Below are the band gap, electron affinity and ionisation energy for 13 films that contain lanthanum. All values are my own calculations, done with PBEsol in VASP 6.6.1.

| crystal | crystal structure | film | band gap (eV) | electron affinity (eV) | ionisation energy (eV) |
|---|---|---|---|---|---|
| La2Zn2SbPO2(100) | – | 8 Å, P at the surface | 0.6 | 2.2 | 2.81 |
| La2BiN(100) | P4/nmm | 4.8 Å | 0.6 | 2.4 | 3.05 |
| La2Zn2SbAsO2(100) | – | 8 Å, As at the surface | 0.7 | 2.2 | 2.91 |
| LaTaN2O(110) | Fmmm | 11.2 Å | 1.1 | 3.6 | 4.78 |
| LaAlH6(11-20) | R-3m | 12.9 Å | 2.1 | 3.2 | 5.32 |
| LaCuO2(11-20) | R-3m | 3.8 Å | 2.4 | 1.7 | 4.12 |
| La2MgHfSeO5(11-20) | – | 11 Å, Se at the surface | 2.7 | 4.1 | 6.83 |
| La3YO6(11-20) | P3m1 | 3.8 Å | 2.8 | 1.4 | 4.23 |
| La2SO2(10-11) | P-3m1 | 6.2 Å | 3.1 | 1.8 | 4.87 |
| LaScO3(100) | Pnma | 8.6 Å | 3.6 | 2.1 | 5.72 |
| KLaTiO4(100) | P4/nmm | 3.8 Å | 3.6 | 1.7 | 5.36 |
| LaNbO4(001) | I4_1/a | 8.6 Å | 3.9 | 3.0 | 6.88 |
| La2SO6(001) | C2/c | 4.0 Å | 4.2 | 1.1 | 5.33 |

As a rule in this table, a larger band gap goes together with a higher ionisation energy. One pair that does not fit is La3YO6(11-20) (band gap 2.8 eV, ionisation energy 4.23 eV) and LaAlH6(11-20) (band gap 2.1 eV, ionisation energy 5.32 eV). The band gap of La3YO6(11-20) is larger, and still its ionisation energy is lower. I see the same break in the pattern for La2SO6(001) compared with La2MgHfSeO5(11-20). La2SO6(001) has a larger band gap, 4.2 eV to 2.7 eV, while its ionisation energy (5.33 eV) is lower than that of La2MgHfSeO5(11-20) (6.83 eV).